The table lists the maximum gap near the Fermi level and maximum shift of a host atom of 7 point defects in crystals that contain carbon, calculated with rev-vdW-DF2 in VASP 6.6.1.

| crystal | crystal structure | defect | max. gap near the Fermi level (eV) | max. shift of a host atom (Å) |
|---|---|---|---|---|
| GeC | P6_3/mmc | He interstitial, cell of 37 atoms | 0.3 | 0.395 |
| GeSiC2 | R3m | Si vacancy, cell of 27 atoms | 0.4 | 0.268 |
| MnC2S2N2 | P-1 | N-on-C antisite, cell of 28 atoms | 0.5 | 0.542 |
| C | R-3m | O interstitial, cell of 33 atoms | 0.6 | 0.184 |
| SiC | P-6m2 | Si-on-C antisite (site 1 of 2), cell of 36 atoms | 1.1 | 0.794 |
| BiC2O3 | C2/m | O vacancy (1-fold site), cell of 35 atoms | 1.6 | 0.586 |
| H6C6Br3N | P2_1/m | C vacancy (site 6 of 6), cell of 31 atoms | 2.3 | 0.853 |

Among these crystals, the C vacancy in H6C6Br3N has the largest maximum gap near the Fermi level (2.3 eV) and the He interstitial in GeC the smallest maximum gap near the Fermi level (0.3 eV). Maximum gap near the Fermi level and maximum shift of a host atom are positively correlated in this set: crystals whose maximum gap near the Fermi level is larger mostly have a larger maximum shift of a host atom. One exception concerns the O interstitial in C and the He interstitial in GeC. The maximum gap near the Fermi level is larger for the O interstitial in C (0.6 eV) than for the He interstitial in GeC (0.3 eV), whereas the maximum shift of a host atom is smaller for the O interstitial in C (0.184 Å) than for the He interstitial in GeC (0.395 Å).